## Computed lattice parameters a of crystals of the NiAs type

For 13 crystals of the NiAs type, the lattice parameters a listed in the table are results of calculations carried out with UPET 0.3.1 at the PET-OMat-S level. Mean atomic masses are included for reference and follow from the formulas rather than from any calculation.

```
crystal  a (Å)  mean atomic mass (u)
TiN       2.94                    31
AlCo      2.72                    43
BeSe      3.53                    44
CoPd      2.69                    83
CuRh      2.66                    83
CaTe      4.47                    84
FeSb      4.02                    89
GaSn      4.35                    94
MgPb      4.74                   116
ZnIr      4.07                   129
MnBi      4.34                   132
LuTe      4.02                   151
PbTe      4.56                   167
```

The lattice parameter a spans the range from 2.66 Å for CuRh to 4.74 Å for MgPb. The data suggest that the mean atomic mass is generally higher in crystals whose lattice parameter a is larger.

A counterexample is provided by CaTe, whose lattice parameter a is larger than that of LuTe (4.47 Å against 4.02 Å) while its mean atomic mass is lower (84 u against 151 u). A similar exception appears for TiN and CuRh. Here TiN shows the larger lattice parameter a (2.94 Å versus 2.66 Å), and yet the mean atomic mass of TiN, 31 u, is lower than the 83 u obtained for CuRh.